Calculated elastic constant C33 and formation energy for crystals of three elements

For this exercise we calculated the elastic constant C33 and formation energy of 10 crystals of three elements with PBE, using SIESTA, and collected the results in the table.

| crystal | C33 (GPa) | formation energy (eV/atom) |
|---|---|---|
| CdPbAs2 (P-4m2) | 56 | 0.040 |
| GaInSb2 (R-3m) | 57 | 0.032 |
| LiRuN (P6_3mc) | 84 | -0.242 |
| ReMoP2 (P-3m1) | 442 | -0.336 |
| LaAl3Ag2 (P6/mmm) | 164 | -0.385 |
| ZnCuO2 (P4/mmm) | 231 | -0.731 |
| YGaN2 (P-6m2) | 211 | -0.889 |
| Li3AuI4 (I4/mmm) | 33 | -1.002 |
| MoSeO2 (P4/mmm) | 221 | -1.319 |
| Cs5ICl4 (P4/mmm) | 28 | -2.074 |

Of the crystals in the table, ReMoP2 has the highest elastic constant C33, 442 GPa, and Cs5ICl4 has the lowest, 28 GPa. For these crystals, the formation energy and the elastic constant C33 appear to vary independently of each other.